Runs with rev-vdW-DF2 in VASP 6.6.1 give the mean nearest-neighbour distance, density and formation energy of 8 crystals of four elements shown below. The calculations do not produce the mean atomic mass. The formula determines it.

```
crystal      structure  mean nearest-neighbour distance (Å)  density (g/cm³)  formation energy (eV/atom)  mean atomic mass (u)
TaPt2SnTe8        P2/m                                 2.77            8.514                     -0.2161                 142.6
SnPb3TeSe3        P4mm                                 3.00            7.586                     -0.4934                 138.1
HgSnTeSe        Pmn2_1                                 2.82            7.407                     -0.1779                 131.5
Ti2W2Te5Se3       P3m1                                 2.66            7.586                     -0.4851                 111.5
GeSnBi2S5          R3m                                 2.71            5.684                     -0.4217                  85.5
NbFeTe2S2        P-6m2                                 2.56            6.189                     -0.3288                  78.0
NbVSe2S2          P3m1                                 2.46            5.225                     -0.9356                  61.0
CoNi2BrCl5          Cm                                 2.40            3.932                     -0.6994                  48.2
```

At the top in mean nearest-neighbour distance stands SnPb3TeSe3 with 3.00 Å, at the bottom CoNi2BrCl5 with 2.40 Å. As a rule, where the mean atomic mass is higher, the mean nearest-neighbour distance is larger too. Compare TaPt2SnTe8 with SnPb3TeSe3: the mean atomic mass of TaPt2SnTe8 is higher at 142.6 u (against 138.1 u), but its mean nearest-neighbour distance of 2.77 Å is smaller than the 3.00 Å of SnPb3TeSe3.